This table holds calculated maximum atomic spin moments for 14 crystals that contain platinum. The method is SCAN, the program VASP. These calculations use structures previously relaxed with PBEsol. The mean atomic mass needs no calculation beyond the formula.

```
crystal      structure  mean atomic mass (u)  max. spin moment of an atom (μB)
Mg2Co3Pt3C2      P-4m2                    83                             1.728
Cr2Pt2SnSb         R3m                   122                             3.469
Co2Ni2PdPt        P3m1                    89                             2.033
Fe6NiPt         P4/mmm                    74                             2.957
MnPtSb          P4/nmm                   124                             3.972
Fe3Co2Ni6Pt         Pm                    69                             3.046
Al2Co2CuPt       P-4m2                    72                             1.976
FeNiPt            P3m1                   103                             3.046
Fe2Ni3Pt3         Pmm2                   109                             3.374
Fe3Pd4Pt          Pmmm                    99                             3.339
CrPtTe4          P-3m1                   126                             3.241
MnPtSb        P4_2/mmc                   124                             4.218
FeCoNiPt          Pmm2                    92                             3.220
MnFeCo3Pt3        P4mm                   109                             3.558
```

Of all entries, MnPtSb (P4_2/mmc) has the largest maximum atomic spin moment (4.218 μB) and Mg2Co3Pt3C2 the smallest (1.728 μB). Crystals with a larger maximum atomic spin moment mostly have a higher mean atomic mass as well. MnFeCo3Pt3 and CrPtTe4 run against this: MnFeCo3Pt3 has the larger maximum atomic spin moment (3.558 μB against 3.241 μB), yet its mean atomic mass is lower (109 u against 126 u). Averaged over the 3 crystals that contain manganese, the maximum atomic spin moment is 3.916 μB, against 2.857 μB for the others.